Films with (11-20) faces: surface energy and mean nearest-neighbour distance

The surface energy and mean nearest-neighbour distance in this table came from SevenNet-0 calculations run in SevenNet, one for each of the 12 films with (11-20) faces.

| crystal | crystal structure | film | surface energy (J/m²) | mean nearest-neighbour distance (Å) |
|---|---|---|---|---|
| Bi(11-20) | R-3m | 4.6 Å | 0.167 | 3.0465 |
| InCuO2(11-20) | R3m | 6.9 Å | 0.410 | 1.9795 |
| AlAu2Sn(11-20) | P-6m2 | 6.1 Å | 0.498 | 2.6487 |
| CoPtO2(11-20) | R-3m | 5.6 Å | 0.589 | 1.9051 |
| TiHgN2(11-20) | P3m1 | 5.1 Å | 0.709 | 1.8815 |
| AlInCu2O4(11-20) | R-3m | 4.6 Å | 0.793 | 1.8724 |
| La2SO2(11-20) | P-3m1 | 6.1 Å | 0.840 | 2.4292 |
| NiAs(11-20) | NiAs type | 5.5 Å | 0.884 | 2.3526 |
| MnSb(11-20) | NiAs type | 6.1 Å | 0.936 | 2.5835 |
| MgSiN2(11-20) | P3m1 | 4.7 Å | 1.202 | 1.7749 |
| HfTaCN(11-20) | R3m | 9.5 Å | 2.139 | 2.1497 |
| TiWN(11-20) | P3m1 | 7.5 Å | 2.406 | 2.0358 |

Between surface energy and mean nearest-neighbour distance we found no clear relation in this table. The 4 crystals that contain nitrogen had a mean surface energy of 1.614 J/m², compared with 0.640 J/m² for the others.